For 12 crystals of four elements, the formation energy, maximum zone-centre phonon frequency without LO shift and Debye temperature were calculated with PBE using GPAW 26.7.0, and the results are given below. No calculation is needed for the mean atomic mass, which follows from the formula.

| crystal | structure | mean atomic mass (u) | formation energy (eV/atom) | max. phonon at Γ, no LO shift (cm⁻¹) | elastic Debye temperature (K) |
|---|---|---|---|---|---|
| LiScCoH5 | P4/nmm | 14 | -0.399 | 1816.17 | 582.6 |
| BaScGeH | P-6m2 | 64 | -0.546 | 738.92 | 279.1 |
| AlCuNCl | P3m1 | 35 | -0.717 | 689.04 | 430.2 |
| Na2ZnGeO4 | C2/m | 31 | -1.598 | 577.59 | 542.1 |
| BaZn2TeC | P3m1 | 82 | -0.020 | 502.91 | 204.7 |
| NbMnAlCo | F-43m | 58 | -0.349 | 325.60 | 547.5 |
| SrCdPCl | Pmm2 | 67 | -0.989 | 286.24 | 173.4 |
| MgHg2Te2Se | P3m1 | 127 | -0.455 | 275.34 | 147.9 |
| ZnCdSeS | Pmm2 | 72 | -0.685 | 255.81 | 242.8 |
| Rb2Na2PBr | P4mm | 55 | -0.764 | 231.12 | 167.3 |
| CaCdAsI | Pmm2 | 89 | -0.773 | 227.84 | 112.5 |
| CsSnI2Cl | Pmmm | 108 | -1.184 | 109.62 | 112.7 |

At 582.6 K, the Debye temperature of LiScCoH5 is the highest in the table. The lowest is that of CaCdAsI, at 112.5 K. Crystals with a higher Debye temperature mostly have a higher maximum zone-centre phonon frequency without LO shift as well. The tendency does not hold for NbMnAlCo and BaScGeH. Although the Debye temperature of NbMnAlCo, 547.5 K, is higher than that of BaScGeH, 279.1 K, its maximum zone-centre phonon frequency without LO shift of 325.60 cm⁻¹ is lower than the 738.92 cm⁻¹ of BaScGeH.

The calculations do not settle which of these crystals can actually be made. Some of them exist only on paper.